**Crystals that contain scandium and their calculated mean nearest-neighbour distance and effective hole mass**

The following table summarizes the mean nearest-neighbour distance and effective hole mass of 6 crystals that contain scandium, as calculated with GPAW 26.7.0 at the PBEsol level.

```
crystal           mean nearest-neighbour distance (Å)  hole mass (mₑ)
ScNbO4 (Cmmm)                                   1.988           2.069
Sc2AlN3 (C2/c)                                  2.126           0.408
MgSc2O4 (spinel)                                2.049           1.139
ScTaO4 (I4_1md)                                 1.982           2.173
Sc5AlN6 (P31m)                                  2.051           0.369
NaScO2 (R-3m)                                   2.198           0.974
```

Among the crystals considered, ScTaO4 has the largest effective hole mass, at 2.173 mₑ, while the smallest effective hole mass, 0.369 mₑ, is obtained for Sc5AlN6. In most cases, the mean nearest-neighbour distance is smaller where the effective hole mass is larger. Contrary to this tendency, NaScO2 has a larger effective hole mass than Sc5AlN6 (0.974 mₑ against 0.369 mₑ), while its mean nearest-neighbour distance is larger (2.198 Å against 2.051 Å).